**Selected crystals that contain iron and their calculated formation energy, maximum atomic spin moment and band gap on the k-point mesh**

This table gives calculated values of the formation energy, maximum atomic spin moment and band gap on the k-point mesh for 13 crystals that contain iron. The calculations used PBE+U and were carried out in VASP. Zero stands for any gap under 0.1 eV.

```
crystal      structure  formation energy (eV/atom)  max. spin moment of an atom (μB)  gap on the k-point mesh (eV)
Gd2FeC4           Ibam                      −0.227                              6.87                          0.00
Eu2Al8Fe        P4/mmm                      −0.171                              6.67                          0.00
Mn3Fe9O16         Pmm2                      −1.780                              4.56                          1.66
MnFe2Ag6O6        C2/c                      −0.808                              4.53                          0.30
K3FeSi2O7     P6_3/mmc                      −2.562                              4.38                          2.10
Fe6OF11           Amm2                      −2.508                              4.34                          1.67
YNb2FeO8          P2/c                      −2.991                              4.32                          2.55
Fe2Co2Bi2O9     P2_1/c                      −1.536                              4.27                          1.40
Ba2FeIrO6        P-3m1                      −2.218                              4.20                          0.00
SrFe4O7           C2/c                      −1.970                              4.17                          3.11
Ca2ScFe3O8      P4/mmm                      −2.508                              4.16                          1.96
RbFe2F5           Imma                      −2.669                              3.79                          2.95
LiFeAgO2          C2/c                      −1.294                              3.71                          1.26
```

As a rule, though with some deviations, the crystals whose formation energy is higher are those whose band gap on the k-point mesh is smaller. One deviation concerns Fe2Co2Bi2O9 and Ba2FeIrO6. The formation energy is higher for Fe2Co2Bi2O9, at −1.536 eV/atom against −2.218 eV/atom, but the band gap on the k-point mesh of Fe2Co2Bi2O9, 1.40 eV, is larger than that of Ba2FeIrO6, 0.00 eV.